The table below lists the maximum zone-centre phonon frequency without LO shift, mean nearest-neighbour distance, bulk modulus and shear modulus of 14 crystals that contain palladium, as calculated with PBE in the unnamed plane-wave code.

\begin{tabular}{lrrrr}
\hline
crystal & max. phonon at Γ, no LO shift (cm⁻¹) & mean nearest-neighbour distance (Å) & bulk modulus (GPa) & shear modulus (GPa) \\
\hline
HfPdBi (I4mm) & 153.56 & 2.92 & 85 & 25 \\
AgHgPd2 (C2/m) & 182.02 & 2.85 & 118 & 32 \\
AgAuPd2 (C2/m) & 187.89 & 2.85 & 141 & 46 \\
In2CuAg4Pd (Pmm2) & 165.95 & 2.84 & 94 & 22 \\
CsKPdBr4 (Pmmm) & 237.32 & 2.80 & 9 & 5 \\
HfPdWSi (Pmmm) & 265.78 & 2.74 & 185 & 71 \\
Pd2BiAs (P-6m2) & 174.42 & 2.72 & 102 & 14 \\
Pd2SiGe (P4/mmm) & 174.86 & 2.70 & 138 & 22 \\
FePd (R-3m) & 231.18 & 2.68 & 165 & 64 \\
LaAl3Pd (I4mm) & 312.91 & 2.65 & 85 & 42 \\
Ti3CoPd2Ge3 (Amm2) & 275.83 & 2.50 & 155 & 65 \\
PdPt5Si3 (C2) & 339.92 & 2.48 & 198 & 66 \\
Pd4Pt2Si2Ge (Amm2) & 379.97 & 2.47 & 160 & 43 \\
NiPdSi2 (P2\_1/m) & 380.04 & 2.35 & 159 & 66 \\
\hline
\end{tabular}

A tendency is apparent: where the bulk modulus is higher, the shear modulus is usually higher as well. The tendency is not followed by Pd2SiGe and LaAl3Pd. Here Pd2SiGe has the higher bulk modulus, 138 GPa compared with 85 GPa, while its shear modulus of 22 GPa is lower than the value of 42 GPa for LaAl3Pd. The highest shear modulus in the table belongs to HfPdWSi (71 GPa). The lowest belongs to CsKPdBr4 (5 GPa).